**Point defects in crystals that contain selenium: outward shift of the neighbours and maximum shift of a host atom**

Calculated values of outward shift of the neighbours and maximum shift of a host atom for 10 point defects in crystals that contain selenium are collected in the table. The calculations used r2SCAN in the unnamed plane-wave code.

```
crystal,crystal structure,defect,mean outward shift of neighbours (Å),max. shift of a host atom (Å)
WTeSe,–,"W vacancy, sheet, cell of 35 atoms",-0.01,0.118
ZrPtSn2Se4S4,–,"Sn-on-Se antisite (next to 1 Pt and 2 Sn), sheet, cell of 36 atoms",-0.02,0.611
KMo3Se3,P6_3/m,"Mo vacancy, cell of 27 atoms",-0.03,0.298
ZnAlInSe4,I-4,"Al-on-In antisite, cell of 35 atoms",-0.18,0.182
MgCd5Se6,P3m1,"Cd vacancy (site 1 of 5), cell of 47 atoms",-0.10,0.143
ZnCd3Te2Se2,P3m1,"Cd-on-Se antisite (next to 3 Cd and 1 Zn), cell of 32 atoms",0.15,0.406
Sn3PbSe4,Pm-3m,"Pb-on-Se antisite (next to 6 Sn), cell of 32 atoms",0.07,0.070
SrSe,rock salt,"Sr vacancy, cell of 31 atoms",0.08,0.084
ZnCd4Te4Se,I-4m2,"Te-on-Cd antisite (next to 2 Se and 2 Te), cell of 30 atoms",0.14,0.432
WSeS,–,"S-on-W antisite, sheet, cell of 36 atoms",0.08,0.187
```

In this table the maximum shift of a host atom and the outward shift of the neighbours show no clear relation. Of the crystals in the table, the Sn-on-Se antisite in ZrPtSn2Se4S4 has the largest maximum shift of a host atom, 0.611 Å, and the Pb-on-Se antisite in Sn3PbSe4 the smallest maximum shift of a host atom, 0.070 Å.